Point defects in crystals that contain aluminium: maximum gap near the Fermi level and defect formation energy

So we have 15 point defects in crystals that contain aluminium. For each, the table shows the maximum gap near the Fermi level and defect formation energy, calculated with r2SCAN. The code was GPAW.

```
crystal,crystal structure,defect,max. gap near the Fermi level (eV),defect formation energy (eV)
Al4AsP3,Cm,"As-on-Al antisite (site 1 of 4), cell of 48 atoms",0.87,3.00
Al4InAs2P3,R3m,"P vacancy (next to 3 Al and 1 In), cell of 29 atoms",0.37,4.19
Al3B2AsP4,R3m,"B-on-Al antisite (site 3 of 3), cell of 40 atoms",0.53,0.89
Y3AlN4,P-43m,"N vacancy, cell of 31 atoms",0.40,3.20
AlInCdTe4,I-4,"Al-on-In antisite, cell of 35 atoms",1.89,-0.21
Al3InSb2AsP,Pmm2,"Al-on-In antisite, cell of 32 atoms",0.91,-0.34
AlIn6As6P,Cm,"In vacancy (site 5 of 6), cell of 27 atoms",0.54,4.05
AlGa5Sb6,C222,"Ga vacancy (site 3 of 3), cell of 23 atoms",0.43,2.56
Al4As3P,Pmm2,"As-on-Al antisite (next to 2 As and 2 P), cell of 32 atoms",0.51,2.84
AlGa2As3,Cmc2_1,"Ga-on-Al antisite, cell of 24 atoms",1.23,0.37
Al3As2P,I-4m2,"As-on-Al antisite (next to 4 As), cell of 30 atoms",1.07,2.81
Al5Ga3As8,Cm,"As vacancy (site 6 of 6), cell of 31 atoms",0.47,4.31
NbAlO4,I-4m2,"O interstitial, cell of 31 atoms",1.99,1.34
Al2TeSe,–,"Se-on-Te antisite, sheet, cell of 36 atoms",2.13,-0.89
Al3SbAsP,P3m1,"As-on-P antisite, cell of 24 atoms",0.76,0.10
```

The maximum gap near the Fermi level runs from 0.37 eV for the P vacancy in Al4InAs2P3 up to 2.13 eV for the Se-on-Te antisite in Al2TeSe. Put the defect formation energy next to the maximum gap near the Fermi level. Mostly, when one goes up, the other goes down. But look at the In vacancy in AlIn6As6P and the Ga vacancy in AlGa5Sb6. The In vacancy in AlIn6As6P has the higher defect formation energy, 4.05 eV against 2.56 eV. Yet its maximum gap near the Fermi level is larger: 0.54 eV against 0.43 eV. Average the maximum gap near the Fermi level over the 10 crystals that contain arsenic. You get 0.73 eV. Over the rest, 1.37 eV. All defects here carry no charge. The energies assume atoms are exchanged with the pure elements.